## Crystals of space group C2: band gaps

For 7 crystals of space group C2 we computed the band gaps at the PBEsol level in VASP. The results are given in the following table. Before these calculations, all structures were relaxed with PBE. The mean atomic mass needs no calculation of this kind, since the formula fixes it.

| crystal | band gap (eV) | mean atomic mass (u) |
|---|---|---|
| Ti2GeO6 | 3.7 | 29.4 |
| Zr2GeO6 | 4.5 | 39.0 |
| Hf2GeO6 | 4.3 | 58.4 |
| W2MoSi4Ge2 | 0.0 | 80.1 |
| AlInHgSe2S2 | 1.2 | 80.6 |
| Si2Ge3Sn6Pb | 0.0 | 99.5 |
| Ga3In2Sb5 | 0.0 | 104.8 |

- We can follow one group of the periodic table in the series Ti2GeO6 3.7 eV, Zr2GeO6 4.5 eV, Hf2GeO6 4.3 eV. The band gap shows no steady trend along it.
- There is a tendency for a larger band gap to come with a lower mean atomic mass, with some exceptions.
- One exception is Zr2GeO6 compared with Ti2GeO6: Zr2GeO6 has the larger band gap of the two (4.5 eV against 3.7 eV), yet its mean atomic mass is higher (39.0 u against 29.4 u).

Not every crystal here is known to be makeable. Calculations like these cannot show that, and some exist only on paper.